Calculated minimum optical phonon frequency, mean nearest-neighbour distance and transverse speed of sound of crystals that contain cobalt

The table below lists the minimum optical phonon frequency, mean nearest-neighbour distance and transverse speed of sound of 11 crystals that contain cobalt, as calculated with EAM in LAMMPS. It should be kept in mind that the mean atomic mass depends only on the formula and is not a computed result.

| crystal | structure | min. optical phonon at Γ (cm⁻¹) | mean atomic mass (u) | mean nearest-neighbour distance (Å) | transverse speed of sound (km/s) |
|---|---|---|---|---|---|
| Fe2Co3Cu2Pt7 | P4mm | 29.8 | 127 | 2.6085 | 1.9 |
| Co3Ni4Cu | P3m1 | 49.1 | 59 | 2.4979 | 2.8 |
| Co5Ni2Cu | P3m1 | 50.3 | 59 | 2.5018 | 2.8 |
| Co2Ni3Pd | P3m1 | 58.1 | 67 | 2.5026 | 2.6 |
| Co2CuAg | P2/m | 71.2 | 72 | 2.6248 | 2.2 |
| Fe2CoPd | P2/m | 76.6 | 69 | 2.5890 | 2.2 |
| CoNiPt | P3m1 | 82.1 | 104 | 2.5173 | 2.0 |
| Fe2CoNi2Pd3 | Amm2 | 82.5 | 76 | 2.5952 | 2.2 |
| CoCu2Pt | P4mm | 100.5 | 95 | 2.5320 | 2.0 |
| CoNi2Cu | Cmmm | 126.7 | 60 | 2.5050 | 2.9 |
| AlCoNi | P3m1 | 135.4 | 48 | 2.4800 | 3.2 |

A tendency can be seen in the table: where the mean atomic mass is higher, the transverse speed of sound is usually lower. The trend does not hold for CoNi2Cu and Co3Ni4Cu: although CoNi2Cu has the higher mean atomic mass of the two (60 u against 59 u), its transverse speed of sound of 2.9 km/s is higher than the 2.8 km/s of Co3Ni4Cu.